This table gives the volume per atom and density for 17 crystals that contain fluorine. The values come from calculations with r2SCAN, done in VASP 6.6.1. The mean atomic mass depends only on the formula, not on the calculations.

<table>
<tr><th>crystal</th><th>structure</th><th>mean atomic mass (u)</th><th>volume per atom (Å³)</th><th>density (g/cm³)</th></tr>
<tr><td>KH3F4</td><td>R-3c</td><td>14.76</td><td>11.3</td><td>2.166</td></tr>
<tr><td>KNaF2</td><td>R-3m</td><td>25.02</td><td>15.1</td><td>2.750</td></tr>
<tr><td>Si2F</td><td>P6/mmm</td><td>25.06</td><td>13.7</td><td>3.044</td></tr>
<tr><td>NiNF3</td><td>cubic perovskite</td><td>25.94</td><td>10.4</td><td>4.122</td></tr>
<tr><td>CsH4F</td><td>P-43m</td><td>25.99</td><td>20.8</td><td>2.075</td></tr>
<tr><td>CaF2</td><td>P4/mmm</td><td>26.02</td><td>13.6</td><td>3.168</td></tr>
<tr><td>KF</td><td>NiAs type</td><td>29.05</td><td>18.8</td><td>2.567</td></tr>
<tr><td>KF</td><td>CsCl type</td><td>29.05</td><td>16.1</td><td>3.005</td></tr>
<tr><td>SeF4</td><td>P2_12_12_1</td><td>30.99</td><td>15.4</td><td>3.347</td></tr>
<tr><td>Sc3F</td><td>Cu3Au type</td><td>38.47</td><td>22.0</td><td>2.907</td></tr>
<tr><td>CuF</td><td>CsCl type</td><td>41.27</td><td>10.3</td><td>6.680</td></tr>
<tr><td>K2BrF</td><td>R-3m</td><td>44.27</td><td>26.3</td><td>2.791</td></tr>
<tr><td>Na2IF</td><td>R-3m</td><td>47.97</td><td>21.9</td><td>3.629</td></tr>
<tr><td>NaPbF3</td><td>cubic perovskite</td><td>57.44</td><td>21.7</td><td>4.401</td></tr>
<tr><td>CsTlF4</td><td>Pbcm</td><td>68.88</td><td>19.8</td><td>5.788</td></tr>
<tr><td>PbF2</td><td>fluorite</td><td>81.73</td><td>17.3</td><td>7.854</td></tr>
<tr><td>TlPbF3</td><td>cubic perovskite</td><td>93.71</td><td>21.8</td><td>7.133</td></tr>
</table>

The density is highest for PbF2, with 7.854 g/cm³. It is lowest for CsH4F, with 2.075 g/cm³. The table shows a link between the two properties. A higher mean atomic mass mostly comes with a higher density.

The tendency fails for K2BrF and NiNF3. Of the two, K2BrF has the higher mean atomic mass, with 44.27 u against 25.94 u. But the density of K2BrF is lower: 2.791 g/cm³ against 4.122 g/cm³. K2BrF is less dense than NiNF3, although its atoms are heavier. Its atoms take up more room: 26.3 Å³ against 10.4 Å³. This explains the difference, since density is mean atomic mass over volume per atom.